Density of states near the Fermi level and defect formation energy of point defects in crystals that contain aluminium from calculation

This table holds calculated values, not measured ones: the density of states near the Fermi level and defect formation energy of 10 point defects in crystals that contain aluminium, obtained with PBEsol in VASP.

```
crystal    crystal structure                                                                        defect  DOS within 0.4 eV of the Fermi level (states/eV per atom)  defect formation energy (eV)
Al7Cu                   C2/m                                    Al vacancy (site 2 of 4), cell of 31 atoms                                                      0.388                         0.734
Al5Cu                   Cmmm                                                  Cu vacancy, cell of 35 atoms                                                      0.388                         0.773
Ti2AlCu                 Pmmm                                           Cu-on-Al antisite, cell of 32 atoms                                                      0.985                         0.823
Al5Cu4Ir                P4/m                                    Al vacancy (8-fold site), cell of 29 atoms                                                      0.272                         0.832
AlBSb2                   R3m                           Sb vacancy (next to 3 Al and 1 B), cell of 27 atoms                                                      0.188                         0.930
Al3NiCuPt               P4mm                                                  Pt vacancy, cell of 23 atoms                                                      0.291                         1.502
Al2Mo3C               P4_132                                                  Mo vacancy, cell of 23 atoms                                                      0.549                         1.990
AlIn3SbN3               Pmm2                                           Sb-on-Al antisite, cell of 32 atoms                                                      0.150                         2.024
ThCr4Al8              I4/mmm                            Th-on-Al antisite (12-fold site), cell of 26 atoms                                                      0.756                         2.063
TiNbAlC                P-6m2  Al-on-C antisite, +0.5% biaxial strain in the (0001) plane, cell of 32 atoms                                                      0.377                         6.016
```

- Of all the crystals here, the Al-on-C antisite in TiNbAlC has the highest defect formation energy (6.016 eV), while the Al vacancy in Al7Cu has the lowest (0.734 eV).
- If I sort the crystals by defect formation energy, the densities of states near the Fermi level show no clear pattern along the list.
- A similar defect formation energy does not guarantee a similar density of states near the Fermi level. The Cu-on-Al antisite in Ti2AlCu has 0.823 eV and the Al vacancy in Al5Cu4Ir has 0.832 eV, but their densities of states near the Fermi level are 0.985 states/eV per atom and 0.272 states/eV per atom.
- The mean defect formation energy is 0.933 eV for the 5 crystals that contain copper and 2.605 eV for all other crystals here.

I treat the defects as neutral and give their energies for exchange of atoms with the pure elements.